## Table of density of states near the Fermi level, formation energy and mean nearest-neighbour distance for crystals that contain titanium

Listed here are 11 crystals that contain titanium with their density of states near the Fermi level, formation energy and mean nearest-neighbour distance, all calculated with PBE using VASP.

| crystal | structure | DOS within 0.2 eV of the Fermi level (states/eV per atom) | formation energy (eV/atom) | mean nearest-neighbour distance (Å) |
|---|---|---|---|---|
| TiAg3 | Cu3Au type | 1.4 | 0.21 | 2.944 |
| TiTaAg2 | P2/m | 0.8 | 0.23 | 2.847 |
| YTiSi | P4/nmm | 0.9 | -0.68 | 2.791 |
| TiV | WC type | 1.8 | 0.20 | 2.785 |
| ZrTiInN | P-6m2 | 0.5 | -1.06 | 2.397 |
| ZrTi2N3 | Immm | 0.4 | -1.69 | 2.143 |
| ZrTi2Cr2N5 | R3m | 0.4 | -1.19 | 2.119 |
| TiV2WN4 | Pmm2 | 0.1 | -1.10 | 2.108 |
| TiVCrN3 | P3m1 | 0.5 | -1.05 | 2.068 |
| YTiO3 | R-3c | 0.4 | -3.16 | 2.067 |
| Ti3AlN4 | C2/m | 0.4 | -1.54 | 2.064 |

The mean nearest-neighbour distance ranges from 2.064 Å for Ti3AlN4 to 2.944 Å for TiAg3. Crystals with a higher formation energy tend to have a larger mean nearest-neighbour distance as well. TiVCrN3 is an exception: its formation energy is higher than that of ZrTi2N3 (-1.05 eV/atom against -1.69 eV/atom), yet its mean nearest-neighbour distance is smaller (2.068 Å against 2.143 Å).